# Table of distance to the site's neighbours and maximum gap near the Fermi level for tin-doped crystals

For 9 tin-doped crystals, the distance to the site's neighbours and maximum gap near the Fermi level were calculated with r2SCAN using the unnamed plane-wave code, and the results are given below.

| crystal | crystal structure | defect | mean distance to neighbours (Å) | max. gap near the Fermi level (eV) |
|---|---|---|---|---|
| Ga2AgAsSe2 | I-4m2 | Sn-doped, cell of 30 atoms | 2.71 | 0.208 |
| CdSe | wurtzite | Sn-doped, cell of 36 atoms | 2.80 | 0.286 |
| GaInN2 | Cm | Sn-doped, cell of 36 atoms | 2.10 | 0.564 |
| MgGeP2 | I-42d | Sn-doped, cell of 32 atoms | 2.70 | 0.572 |
| AlIn5As2P4 | Cm | Sn-doped, cell of 36 atoms | 2.62 | 0.803 |
| GaIn2P3 | Imm2 | Sn-doped, cell of 30 atoms | 2.59 | 1.096 |
| SiC | P6_3mc | Sn-doped, cell of 72 atoms | 2.28 | 1.214 |
| BaLaAlS4 | P2_1/m | Sn-doped, cell of 28 atoms | 2.49 | 1.444 |
| ZnSiN2 | Pna2_1 | Sn-doped, cell of 32 atoms | 2.01 | 3.304 |

In this table, the distance to the site's neighbours tends to fall as the maximum gap near the Fermi level rises. Compare Sn-doped GaIn2P3 and Sn-doped GaInN2: the maximum gap near the Fermi level is 1.096 eV for Sn-doped GaIn2P3 and 0.564 eV for Sn-doped GaInN2, yet the distance to the site's neighbours of Sn-doped GaIn2P3, 2.59 Å, is larger than that of Sn-doped GaInN2, 2.10 Å.